For 10 point defects in crystals that contain tin, the change in volume per atom and substitution energy were calculated with PBEsol, using VASP. The values are collected below.

```
crystal,crystal structure,defect,change in volume (%),substitution energy (eV)
Si5Sn3,P3m1,"P-doped, cell of 32 atoms",-0.430,-0.143
Sr2HfSnO6,C2/m,"Al-doped, cell of 40 atoms",-1.897,-1.169
MgSnO3,R-3,"In-doped, cell of 40 atoms",2.474,2.581
WSnO4,P2_13,"Ga-doped, cell of 24 atoms",-1.431,1.146
Si3Sn3N8,C2,"Ga-doped, cell of 28 atoms",1.321,2.222
SnSeS,Imma,"Sb-doped, cell of 24 atoms",-0.424,0.754
Si3Sn,R3m,"P-doped, cell of 28 atoms",-0.294,0.422
SiSn,R-3m,"Al-doped, cell of 28 atoms",0.733,0.441
Si5SnC6,Cm,"Al-doped, cell of 24 atoms",1.155,1.381
Nb3Sn,Pm-3n,"Sb-doped, cell of 32 atoms",-0.119,-0.474
```

No crystal here has a change in volume per atom above that of In-doped MgSnO3, which is 2.474 %, and none has one below that of Al-doped Sr2HfSnO6, which is −1.897 %. In most cases a crystal whose substitution energy is higher than another's also has a change in volume per atom that is larger. This does not hold for Ga-doped WSnO4 against Sb-doped Nb3Sn. With 1.146 eV its substitution energy is higher than the −0.474 eV of Sb-doped Nb3Sn, but its change in volume per atom is smaller: −1.431 % compared with −0.119 %.